This table contains outward shift of the neighbours and defect formation energy of 10 niobium vacancies. The values come from PBE+D3(BJ) calculations run in the unnamed plane-wave code.

| crystal | crystal structure | defect | mean outward shift of neighbours (Å) | defect formation energy (eV) |
|---|---|---|---|---|
| TaNbTe2S2 | P-6m2 | Nb vacancy, cell of 23 atoms | -0.04 | 1.95 |
| HfNbS4 | P-3m1 | Nb vacancy, cell of 23 atoms | -0.02 | 4.93 |
| Nb3SnS8 | Imm2 | Nb vacancy (site 2 of 2), cell of 23 atoms | -0.17 | 3.45 |
| NbMoSe4 | Cm | Nb vacancy, cell of 35 atoms | -0.12 | 5.27 |
| TiNbS4 | P-6m2 | Nb vacancy, cell of 23 atoms | 0.05 | 5.91 |
| NbWO4 | P-6m2 | Nb vacancy, cell of 23 atoms | 0.04 | 2.68 |
| NbWSe4 | P-6m2 | Nb vacancy, cell of 53 atoms | 0.03 | 4.64 |
| NbWTe2Se2 | P3m1 | Nb vacancy, cell of 23 atoms | -0.01 | 2.99 |
| Nb2TeS3 | Pmn2_1 | Nb vacancy (5-fold site), cell of 23 atoms | -0.10 | 4.15 |
| NbMoS4 | P-6m2 | Nb vacancy, −1.2% biaxial strain in the (0001) plane, cell of 23 atoms | 0.01 | 5.58 |

The defect formation energy ranges from 1.95 eV for the Nb vacancy in TaNbTe2S2 to 5.91 eV for the Nb vacancy in TiNbS4. In this table, outward shift of the neighbours and defect formation energy appear unrelated. Of the crystals listed, 3 contain tellurium. Their mean defect formation energy is 3.03 eV, against 4.64 eV for the others. Each defect is neutral, and the reference for its energy is the pure elements with which atoms are exchanged.